The mean nearest-neighbour distance and bulk modulus of 10 crystals with the cubic perovskite structure that contain oxygen were computed with GPAW 26.7.0, using PBE, and are shown in the following table.

\begin{tabular}{lrr}
\hline
crystal & mean nearest-neighbour distance (Å) & bulk modulus (GPa) \\
\hline
BaZrO3 & 2.29 & 150 \\
HfSnO3 & 2.25 & 166 \\
BaNbO3 & 2.23 & 170 \\
BaIrO3 & 2.20 & 162 \\
BaMoO3 & 2.20 & 176 \\
CaSnO3 & 2.20 & 151 \\
CaMoO3 & 2.14 & 187 \\
CaTiO3 & 2.11 & 177 \\
YAlO3 & 2.01 & 205 \\
CaSiO3 & 1.96 & 215 \\
\hline
\end{tabular}

The bulk modulus ranges from 150 GPa for BaZrO3 to 215 GPa for CaSiO3. As a rule, the bulk modulus is lower where the mean nearest-neighbour distance is larger, though the rule is not strict. The tendency does not hold for HfSnO3 and CaSnO3. With 2.25 Å against 2.20 Å, HfSnO3 has the larger mean nearest-neighbour distance, but with 166 GPa against 151 GPa, its bulk modulus is higher. The 4 crystals that contain barium have a mean bulk modulus of 164 GPa. For the others, the mean is 184 GPa.